# Distance to the site's neighbours and change in volume per atom for point defects in crystals that contain antimony

We calculated the distance to the site's neighbours and change in volume per atom of 10 point defects in crystals that contain antimony. The method was PBEsol, and the program was VASP. The results are in the table.

```
crystal     crystal structure                      defect  mean distance to neighbours (Å)  change in volume (%)
Ga2SbAs                   R3m                      25% Si                           2.5096                -0.599
In2Au2SnSb               Pmm2  Zn-doped, cell of 24 atoms                           3.0644                -1.671
In3Sb2P                  P3m1   S-doped, cell of 24 atoms                           2.6686                -1.408
Al2InSb2As               P3m1   S-doped, cell of 24 atoms                           2.5018                -2.057
In4SbAsP2               P-42m  Te-doped, cell of 32 atoms                           2.8641                 0.855
MgCuSb           half-Heusler  Hg-doped, cell of 24 atoms                           2.8378                 4.000
In2SbP                   R-3m                    14.3% Sn                           3.0774                 0.073
In5SbAs4                I-4m2                      10% Sn                           2.6785                 1.400
GaAlSb2                    Cm                    12.5% Si                           2.4468                -3.246
CsRbSb2O6               Fm-3m                      25% Sn                           2.1084                 1.422
```

Hg-doped MgCuSb had the largest change in volume per atom in the table, 4.000 %. GaAlSb2 with 12.5% Si had the smallest, -3.246 %. In these crystals, the change in volume per atom did not follow the distance to the site's neighbours in any clear way. Te-doped In4SbAsP2 and Hg-doped MgCuSb had nearly the same distance to the site's neighbours, 2.8641 Å and 2.8378 Å. Their change in volume per atom differed clearly: 0.855 % against 4.000 %.